Maximum shift of a host atom and outward shift of the neighbours in a set of point defects in crystals that contain tin

This table covers maximum shift of a host atom and outward shift of the neighbours for 8 point defects in crystals that contain tin. The numbers come from calculations. They were run in UPET 0.3.1 with PET-OMAD-S.

| crystal | crystal structure | defect | max. shift of a host atom (Å) | mean outward shift of neighbours (Å) |
|---|---|---|---|---|
| Si2GeSn | Pmm2 | Sn vacancy (site 1 of 2), cell of 23 atoms | 2.6 | -0.779 |
| Si5Sn | P2_1/m | Si vacancy (site 1 of 5), cell of 23 atoms | 0.8 | -0.462 |
| Si2Ge3Sn | I-4m2 | Si vacancy, cell of 29 atoms | 0.6 | -0.427 |
| Si5Sn2C | Cmm2 | Sn vacancy, cell of 31 atoms | 0.6 | -0.277 |
| AlCu6Sn | Pmm2 | Al vacancy, cell of 31 atoms | 0.0 | -0.012 |
| Nb2SnC | P6_3/mmc | C vacancy, cell of 31 atoms | 0.0 | -0.009 |
| Sn2SeS3 | – | Se-on-S antisite (site 1 of 3), sheet, cell of 36 atoms | 0.0 | 0.006 |
| Si5SnC6 | Cm | C vacancy (site 3 of 6), cell of 35 atoms | 0.1 | 0.054 |

Compare the maximum shift of a host atom with the outward shift of the neighbours. Crystals with a larger maximum shift of a host atom mostly have a smaller outward shift of the neighbours. This is a tendency, not a rule. Not every pair fits. The C vacancy in Si5SnC6 has the larger maximum shift of a host atom, 0.1 Å compared with 0.0 Å for the Al vacancy in AlCu6Sn. Its outward shift of the neighbours, 0.054 Å, is larger than the -0.012 Å of the Al vacancy in AlCu6Sn. 5 of the crystals contain silicon. Their mean maximum shift of a host atom is 0.9 Å. For the others it is 0.0 Å.